**Table of density, volume per atom and formation energy: crystals of space group P-6m2**

The table below lists the density, volume per atom and formation energy of 12 crystals of space group P-6m2, all calculated with SevenNet-l3i5 in SevenNet 0.13.0.

```json
[
  {"crystal": "Al2CdSnO6", "density (g/cm³)": 4.99, "volume per atom (Å³)": 12.674, "formation energy (eV/atom)": -1.57},
  {"crystal": "Hf2CN", "density (g/cm³)": 12.92, "volume per atom (Å³)": 12.308, "formation energy (eV/atom)": -1.28},
  {"crystal": "Mg3ZnS4", "density (g/cm³)": 2.66, "volume per atom (Å³)": 20.824, "formation energy (eV/atom)": -1.20},
  {"crystal": "ZnIn2PbO6", "density (g/cm³)": 7.29, "volume per atom (Å³)": 13.626, "formation energy (eV/atom)": -1.17},
  {"crystal": "CsLaTi2Te6", "density (g/cm³)": 6.13, "volume per atom (Å³)": 30.692, "formation energy (eV/atom)": -0.89},
  {"crystal": "Sc2GaAs2P", "density (g/cm³)": 3.80, "volume per atom (Å³)": 24.785, "formation energy (eV/atom)": -0.59},
  {"crystal": "Ni4SiGe", "density (g/cm³)": 8.14, "volume per atom (Å³)": 11.405, "formation energy (eV/atom)": -0.41},
  {"crystal": "Fe3Se2S", "density (g/cm³)": 6.85, "volume per atom (Å³)": 14.448, "formation energy (eV/atom)": -0.14},
  {"crystal": "Mg14AlSb", "density (g/cm³)": 2.25, "volume per atom (Å³)": 22.529, "formation energy (eV/atom)": -0.02},
  {"crystal": "Ga2SbAs", "density (g/cm³)": 6.21, "volume per atom (Å³)": 22.475, "formation energy (eV/atom)": 0.03},
  {"crystal": "InFe2Sb", "density (g/cm³)": 7.90, "volume per atom (Å³)": 18.309, "formation energy (eV/atom)": 0.04},
  {"crystal": "Na6CS", "density (g/cm³)": 1.78, "volume per atom (Å³)": 21.253, "formation energy (eV/atom)": 0.06}
]
```

Crystals with a larger volume per atom tend to have a lower density, although the trend is not without exceptions. The trend does not hold for CsLaTi2Te6 and Na6CS. Although the volume per atom of CsLaTi2Te6 is larger (30.692 Å³ compared with 21.253 Å³), its density of 6.13 g/cm³ is higher than the 1.78 g/cm³ of Na6CS. In CsLaTi2Te6, each atom takes up more volume than in Na6CS, yet CsLaTi2Te6 is the denser crystal. The reason is the mean atomic mass, 113 u compared with 23 u, because density is obtained by dividing the mean atomic mass by the volume per atom. The 3 crystals that contain sulfur have a mean density of 3.76 g/cm³, compared with 6.63 g/cm³ for the others.